The band gaps shown for these 7 crystals of space group P312 are calculated values, obtained with HSE06@PBE in GPAW. All geometries had first been relaxed with r2SCAN, a different method from the one used here. No calculation is behind the mean atomic mass. The formula of each crystal determines it.

| crystal | band gap (eV) | mean atomic mass (u) |
|---|---|---|
| SrGeTeS6 | 0.9 | 53 |
| PbSbAsO6 | 3.5 | 56 |
| CaSbAsO6 | 5.0 | 37 |
| SrGeTeO6 | 5.1 | 43 |
| SrHf2Si6PbO18 | 5.6 | 40 |
| SiGeO4 | 6.3 | 27 |
| Si3GeO8 | 6.4 | 24 |

At the top stands Si3GeO8, whose band gap of 6.4 eV is the largest in the table. At the other end lies SrGeTeS6, at 0.9 eV. In most rows, band gap and mean atomic mass pull in opposite directions: a larger band gap usually comes with a lower mean atomic mass. The rule does not hold for every pair. PbSbAsO6 has a larger band gap than SrGeTeS6 (3.5 eV against 0.9 eV), yet a higher mean atomic mass (56 u against 53 u). Whether every crystal here can actually be made is a question these calculations cannot answer, and some are known only on paper.